The bulk modulus and Young's modulus of 11 crystals that contain oxygen were computed at the PBEsol level with the unnamed code. The table below collects the results.

| crystal | bulk modulus (GPa) | Young's modulus (GPa) |
|---|---|---|
| TaWO4 (I-4m2) | 225.33 | 289.5 |
| Sr2MnAlO5F (Pmmm) | 169.65 | 278.9 |
| SrCaZr2O6 (Fm-3m) | 165.63 | 230.8 |
| LaLuZr2O7 (Imma) | 172.93 | 228.8 |
| Y2O3 (Pbcn) | 157.07 | 181.9 |
| AlGa2InO6 (Cm) | 156.69 | 172.0 |
| Zn2SnO4 (Pbam) | 161.19 | 160.8 |
| Al2Cu2SO3 (Pm) | 137.83 | 108.8 |
| GeSnO2 (P4mm) | 48.86 | 71.1 |
| Cd2HgO3 (R-3m) | 109.51 | 35.8 |
| SiGeSn2O8 (C2) | 9.19 | 27.2 |

As a tendency, the Young's modulus was higher for crystals with a higher bulk modulus. One exception was LaLuZr2O7: its bulk modulus was higher than that of Sr2MnAlO5F (172.93 GPa against 169.65 GPa), yet its Young's modulus was lower (228.8 GPa against 278.9 GPa).